Each of the 16 crystals of space group R32 in the table was calculated with r2SCAN using VASP 6.6.1, and the columns give their density and formation energy.

\begin{tabular}{lrr}
\hline
crystal & density (g/cm³) & formation energy (eV/atom) \\
\hline
KBe2BH2O3 & 1.960 & -1.8997 \\
Ca3BBr3N2 & 2.973 & -1.9315 \\
CsBe2BO3F2 & 3.355 & -3.0686 \\
YScO3 & 4.599 & -3.8475 \\
LaScAl2O6 & 5.405 & -3.5503 \\
NbAg2AsO6 & 5.497 & -1.1307 \\
LaYAl2O6 & 5.959 & -3.6643 \\
AlInO3 & 5.969 & -2.5181 \\
BaAl2SnO6 & 6.117 & -2.6125 \\
AlIn3O6 & 6.667 & -2.1865 \\
Pd3Se2 & 8.368 & -0.3157 \\
Ti2TaN3 & 8.715 & -1.5048 \\
HgGeO3 & 9.065 & -1.0794 \\
HgPbO3 & 10.334 & -0.7027 \\
TaMo2N3 & 11.078 & -0.7478 \\
Nb3Al2W3 & 11.245 & -0.1485 \\
\hline
\end{tabular}

Of the crystals listed, Nb3Al2W3 has the highest density, 11.245 g/cm³, and KBe2BH2O3 the lowest, 1.960 g/cm³. Crystals with a higher density tend to have a higher formation energy as well, although the trend is not without exceptions. An exception is found in LaYAl2O6 and KBe2BH2O3, where the crystal with the higher density, LaYAl2O6 (5.959 g/cm³ against 1.960 g/cm³), has the lower formation energy, -3.6643 eV/atom against -1.8997 eV/atom. The mean density is 2.763 g/cm³ for the 3 crystals that contain boron and 7.617 g/cm³ for all other crystals in the table. LaScAl2O6 and NbAg2AsO6 have nearly the same density (5.405 g/cm³ and 5.497 g/cm³), but clearly different values of formation energy, -3.5503 eV/atom and -1.1307 eV/atom.